For 14 crystals of the WC type, the mean nearest-neighbour distance, lattice parameter c and density were calculated with AM05 in VASP 6.6.1, and the results are collected in the table.

| crystal | mean nearest-neighbour distance (Å) | c (Å) | density (g/cm³) |
|---|---|---|---|
| PtRu | 2.69 | 4.36 | 17.440 |
| GaN | 2.15 | 2.65 | 7.007 |
| MoN | 2.16 | 2.82 | 9.266 |
| MoP | 2.43 | 3.17 | 7.507 |
| TaN | 2.21 | 2.87 | 15.275 |
| CrN | 2.00 | 2.57 | 7.020 |
| MoC | 2.18 | 2.80 | 8.865 |
| CoPd | 2.59 | 4.18 | 10.811 |
| SiC | 2.08 | 2.56 | 3.751 |
| NiPd | 2.59 | 4.17 | 10.795 |
| NiCu | 2.46 | 4.09 | 9.431 |
| NbN | 2.23 | 2.85 | 8.227 |
| AlCu | 2.57 | 4.05 | 5.681 |
| TiAl | 2.84 | 4.62 | 3.836 |

Of the crystals in the table, TiAl has the largest lattice parameter c at 4.62 Å, and SiC has the smallest, at 2.56 Å. Crystals with a larger mean nearest-neighbour distance tend to have a larger lattice parameter c as well. MoC and MoN go against this tendency. The mean nearest-neighbour distance of MoC is larger (2.18 Å against 2.16 Å), while its lattice parameter c is smaller: 2.80 Å against 2.82 Å. Although their mean nearest-neighbour distance is almost identical, at 2.43 Å for MoP and 2.46 Å for NiCu, the two differ clearly in lattice parameter c, with 3.17 Å and 4.09 Å.